Calculations with r2SCAN in VASP give the change in volume per atom and substitution energy of the 11 point defects in crystals that contain cadmium shown in the table.

| crystal | crystal structure | defect | change in volume (%) | substitution energy (eV) |
|---|---|---|---|---|
| Zn2CdSe3 | P3m1 | Cu-doped, cell of 24 atoms | −0.99 | 1.7 |
| Al2CdTe4 | I4_1/amd | Ag-doped, cell of 28 atoms | −0.95 | 1.2 |
| Zn2BeCd3S6 | P3m1 | Al-doped, cell of 36 atoms | −0.50 | 0.2 |
| Zn3CdO4 | Pm | Cu-doped, cell of 32 atoms | −0.17 | 2.5 |
| MgCdTe2 | P3m1 | Bi-doped, cell of 36 atoms | 0.37 | 2.3 |
| Zn2Cd4Se5S | P3m1 | Mg-doped, cell of 36 atoms | 0.76 | −1.4 |
| CdS2 | Pa-3 | Se-doped, cell of 24 atoms | 1.04 | 0.1 |
| CdHClO | P6_3mc | Br-doped, cell of 32 atoms | 1.24 | 0.4 |
| Cd3SeS2 | P3m1 | Br-doped, cell of 36 atoms | 1.75 | 0.8 |
| Cd2Hg2Te3Se | R3m | Sb-doped, cell of 32 atoms | 1.95 | 1.4 |
| CdGeP2 | I-42d | Te-doped, cell of 32 atoms | 2.83 | 1.1 |

No consistent connection between substitution energy and change in volume per atom appears in the table. Crystals that contain sulfur, 4 in number, average a substitution energy of −0.1 eV, the others 1.5 eV. Defect energies are for neutral defects, with atoms exchanged with the pure elements.